### A table of volume per atom and band gap for crystals that contain lithium

The values of volume per atom and band gap in this table are calculated, not measured. They come from optB88-vdW runs in CP2K for 13 crystals that contain lithium. The mean atomic mass comes straight from the formula. It is not an output of the calculations.

| crystal | volume per atom (Å³) | band gap (eV) | mean atomic mass (u) |
|---|---|---|---|
| LiH (P6_3/mmc) | 9.641 | 2.4 | 4.0 |
| Li2O (Pnma) | 7.890 | 5.5 | 10.0 |
| LiH2NO3 (P2_1/c) | 10.147 | 2.9 | 10.1 |
| Li4NCl (R-3m) | 12.532 | 1.9 | 12.9 |
| Li2ClF (P3m1) | 15.360 | 5.1 | 17.1 |
| SrLiP (P6_3/mmc) | 22.234 | 1.5 | 41.8 |
| LiPdSi2 (Cmcm) | 16.649 | 0.0 | 42.4 |
| LiGaSeS (I2_12_12_1) | 22.038 | 2.3 | 46.9 |
| LiZnAs (half-Heusler) | 17.949 | 0.4 | 49.1 |
| NaLiTaNbS6 (R3) | 20.775 | 0.9 | 49.6 |
| LiYSe2 (R-3m) | 23.221 | 1.6 | 63.4 |
| LiYI2F2 (R3m) | 25.943 | 1.1 | 64.6 |
| LiAlTe2 (I-42d) | 30.262 | 2.5 | 72.3 |

For LiAlTe2 the volume per atom is 30.262 Å³. No crystal in the table goes above that. For Li2O it is 7.890 Å³, and none goes below. A rough rule holds in this set. A higher mean atomic mass tends to come with a larger volume per atom. Treat it as a tendency only. Here is a case that breaks the rule. LiZnAs has a mean atomic mass of 49.1 u, SrLiP one of 41.8 u. So the mean atomic mass is higher for LiZnAs. Its volume per atom is 17.949 Å³, though, and that is smaller than 22.234 Å³ for SrLiP.